Every value in the table below is a calculated one: VASP 6.6.1 was used with r2SCAN to obtain the maximum shift of a host atom and defect formation energy of 16 point defects in crystals that contain platinum.

| crystal | crystal structure | defect | max. shift of a host atom (Å) | defect formation energy (eV) |
|---|---|---|---|---|
| Ga3Pt5 | Cmmm | Pt vacancy (next to 6 Ga and 7 Pt), cell of 31 atoms | 0.176 | -0.090 |
| PdPtSi | I-4m2 | Pd-on-Pt antisite, cell of 24 atoms | 0.019 | 0.259 |
| FeNiPt2 | P4/mmm | Fe-on-Pt antisite, cell of 32 atoms | 0.048 | 0.298 |
| Zr2TiPtSi4 | Pm | Si vacancy (next to 2 Pt, 2 Si, 2 Ti and 3 Zr), cell of 31 atoms | 0.174 | 0.645 |
| Al2Pt | antifluorite | Pt vacancy, cell of 47 atoms | 0.038 | 0.973 |
| NaPt2 | cubic Laves | Na vacancy, cell of 23 atoms | 0.073 | 1.273 |
| Hf2NiPtGe2 | P-4m2 | Ni vacancy, cell of 23 atoms | 0.168 | 1.947 |
| Pt4SiGe | Cmmm | Ge vacancy, cell of 23 atoms | 0.082 | 2.022 |
| ScTaGa2Pt2 | Pmc2_1 | Pt vacancy (4-fold site), cell of 23 atoms | 1.025 | 2.102 |
| Al3NiCuPt | P4mm | Al-on-Ni antisite, cell of 24 atoms | 0.267 | 2.110 |
| SrPt2 | cubic Laves | Pt vacancy, cell of 23 atoms | 0.075 | 2.145 |
| Pt | fcc | N interstitial, cell of 28 atoms | 0.184 | 2.308 |
| Ti4PdPt3Ge4 | P-43m | Pd-on-Ge antisite, cell of 24 atoms | 0.096 | 2.539 |
| ZrTiPt2Sn2 | R3m | Pt-on-Ti antisite, cell of 24 atoms | 0.059 | 3.755 |
| Li2PtH4 | I4/mmm | Li vacancy, cell of 27 atoms | 0.133 | 4.094 |
| PtP2 | Pa-3 | Pt vacancy, cell of 23 atoms | 0.057 | 4.487 |

The Pt vacancy in PtP2 stands out with the highest defect formation energy in the table (4.487 eV), while the lowest defect formation energy belongs to the Pt vacancy in Ga3Pt5 (-0.090 eV). In this table the maximum shift of a host atom and the defect formation energy show no clear relation to each other. Each defect here is neutral, and its energy is counted for atoms exchanged with the pure elements.